The table below lists the mean nearest-neighbour distance and surface energy of 14 films that contain indium. All values were calculated with SevenNet-l3i5 in SevenNet.

```
crystal            crystal structure    film  mean nearest-neighbour distance (Å)  surface energy (J/m²)
Al2GaInN4(11-20)                P3m1   6.5 Å                                1.886                  1.470
Al2InN3(110)                  Cmc2_1   4.9 Å                                1.888                  1.708
GaInO3(001)                     C2/m  11.8 Å                                1.914                  1.228
ScGaIn2O6(11-20)               P-6m2   5.1 Å                                1.983                  1.120
ScInCdO4(11-20)                  R3m   7.0 Å                                2.092                  0.877
Sc3In2N5(100)                   C2/m   9.2 Å                                2.162                  1.661
MgIn2N2(11-20)                  R-3m  10.0 Å                                2.172                  0.982
Ba3In2O6(101)                 I4/mmm   8.2 Å                                2.273                  0.591
Ga2In2SbAs3(010)                  Cm   4.2 Å                                2.525                  0.329
GaIn2As3(100)                   Imm2   6.3 Å                                2.546                  0.470
Ga2In3As5(100)                  Imm2   8.4 Å                                2.547                  0.446
In4SeS5(100)                      C2   4.9 Å                                2.588                  0.296
In6SbAs3P2(10-10)               P31m  19.3 Å                                2.629                  0.463
GaInBi2(001)                P4_2/nmc   9.9 Å                                2.980                  0.115
```

Among these crystals the surface energy is highest for Al2InN3(110) and lowest for GaInBi2(001), with values of 1.708 J/m² and 0.115 J/m². Broadly, the surface energy moves against the mean nearest-neighbour distance: a larger mean nearest-neighbour distance mostly goes with a lower surface energy.

Sc3In2N5(100) and GaInO3(001) show an exception. The mean nearest-neighbour distance is larger for Sc3In2N5(100) (2.162 Å, against 1.914 Å for GaInO3(001)), yet the surface energy of Sc3In2N5(100) is higher: 1.661 J/m² against 1.228 J/m². Sc3In2N5(100) and MgIn2N2(11-20) have nearly the same mean nearest-neighbour distance (2.162 Å and 2.172 Å), but clearly different surface energies: 1.661 J/m² and 0.982 J/m².